Each of the 8 tungsten vacancies in the table has its maximum gap near the Fermi level, outward shift of the neighbours and defect formation energy from a calculation with PBE, run in VASP 6.6.1.

```
crystal    crystal structure                                                               defect  max. gap near the Fermi level (eV)  mean outward shift of neighbours (Å)  defect formation energy (eV)
Li2NiW2O8                P-1                                          W vacancy, cell of 25 atoms                                0.35                                 0.289                          13.5
WTe2                       –                                   W vacancy, sheet, cell of 35 atoms                                0.47                                −0.123                           3.1
WS3                   P4/ncc                                          W vacancy, cell of 31 atoms                                0.32                                −0.512                           3.3
WMoO6                   P4mm                                          W vacancy, cell of 31 atoms                                1.73                                −0.006                          17.9
HfWO5                   Pmma                                          W vacancy, cell of 27 atoms                                1.08                                 0.145                          16.2
MgZnW2O8                  P2                            W vacancy (site 2 of 2), cell of 23 atoms                                2.48                                −0.202                          12.6
WO3                      P-1                            W vacancy (site 3 of 4), cell of 31 atoms                                0.71                                −0.356                           3.0
WTeO6                    R-3  W vacancy, +1% biaxial strain in the (0001) plane, cell of 31 atoms                                0.37                                −0.092                          17.3
```

As a rule, though not without exceptions, a higher defect formation energy goes with a larger outward shift of the neighbours in this table. The W vacancy in WMoO6 and the W vacancy in Li2NiW2O8 go against the tendency. With 17.9 eV against 13.5 eV, the defect formation energy of the W vacancy in WMoO6 is higher, while its outward shift of the neighbours, −0.006 Å, is smaller than that of the W vacancy in Li2NiW2O8, 0.289 Å. The largest outward shift of the neighbours belongs to the W vacancy in Li2NiW2O8 (0.289 Å), the smallest outward shift of the neighbours to the W vacancy in WS3 (−0.512 Å).

Each defect is neutral. Atoms removed or added are exchanged with the pure elements, and the energies refer to this exchange.